Crystals of space group P6_3/mmc, maximum atomic spin moment and density of states near the Fermi level

The table lists the maximum atomic spin moment and density of states near the Fermi level of 8 crystals of space group P6_3/mmc, calculated with PBE in VASP 6.6.1.

```
crystal,max. spin moment of an atom (μB),DOS within 0.2 eV of the Fermi level (states/eV per atom)
MnInPt,3.81,0.5
SrVS3,0.84,0.7
CrP,2.77,0.7
TiZnSn,0.64,0.8
TiCuBi,0.74,0.8
Co2Pd,1.93,1.2
InCoNi,0.79,1.3
V3Ga,0.35,1.4
```

The largest maximum atomic spin moment belongs to MnInPt (3.81 μB), the smallest maximum atomic spin moment to V3Ga (0.35 μB). In most cases, a crystal whose maximum atomic spin moment is larger has a lower density of states near the Fermi level. Compare InCoNi with TiZnSn: the maximum atomic spin moment is 0.79 μB and 0.64 μB, so InCoNi has the larger maximum atomic spin moment. The density of states near the Fermi level of InCoNi (1.3 states/eV per atom) is nevertheless higher than that of TiZnSn (0.8 states/eV per atom).